Films that contain silicon: mean nearest-neighbour distance, density of states near the Fermi level and surface energy

We calculated mean nearest-neighbour distance, density of states near the Fermi level and surface energy for 17 films that contain silicon. The method was r2SCAN. The program was the unnamed code. The results are listed below.

```
crystal,crystal structure,film,mean nearest-neighbour distance (Å),DOS within 0.2 eV of the Fermi level (states/eV per atom),surface energy (J/m²)
ThRhSi3(100),I4mm,6.4 Å,2.5024,0.486,1.35
CoSi2(111),fluorite,15.5 Å,2.2882,0.436,1.69
W2MoSi6(100),C2/m,3.9 Å,2.4261,0.781,2.37
MoSiGe(100),I4mm,11.5 Å,2.5896,0.546,2.44
Si4C(010),C2/m,5.2 Å,1.9543,0.287,1.34
Hf2TaSi2(100),P4/mbm,6.8 Å,2.5851,0.766,2.79
TiSi(010),Pnma,7.3 Å,2.4446,0.597,2.01
MoSiC2(11-20),P3m1,4.6 Å,1.8600,0.440,2.02
TiVSi4(010),Amm2,7.0 Å,2.4371,0.447,1.89
NiRuSiSn(100),Pmn2_1,7.4 Å,2.3325,0.439,1.79
NiSi2(110),fluorite,5.8 Å,2.3116,0.373,1.42
HfTiMo2Si4(100),C2/m,6.3 Å,2.4427,0.599,2.27
YIr2Si2(100),I4/mmm,10.0 Å,2.4920,0.462,2.24
Zr2TaSiC4(11-20),P3m1,8.5 Å,2.0055,0.257,1.56
ScNbSi2(010),Pmc2_1,10.4 Å,2.5226,0.654,2.03
YNi2Si2(100),I4/mmm,7.9 Å,2.3706,0.623,1.93
HfTiSi4(010),Amm2,3.6 Å,2.4171,0.705,2.04
```

The surface energy ranges from 1.34 J/m² for Si4C(010) to 2.79 J/m² for Hf2TaSi2(100). Where the surface energy is higher, the density of states near the Fermi level is usually higher too. YIr2Si2(100) and YNi2Si2(100) are one exception to this. The surface energy of YIr2Si2(100) is higher (2.24 J/m² against 1.93 J/m²). Its density of states near the Fermi level is lower (0.462 states/eV per atom against 0.623 states/eV per atom). The 3 crystals that contain hafnium have a mean surface energy of 2.37 J/m². The others have a mean of 1.86 J/m². Compare MoSiC2(11-20) with HfTiSi4(010). Their surface energies nearly match, at 2.02 J/m² and 2.04 J/m². Their densities of states near the Fermi level do not, at 0.440 states/eV per atom and 0.705 states/eV per atom.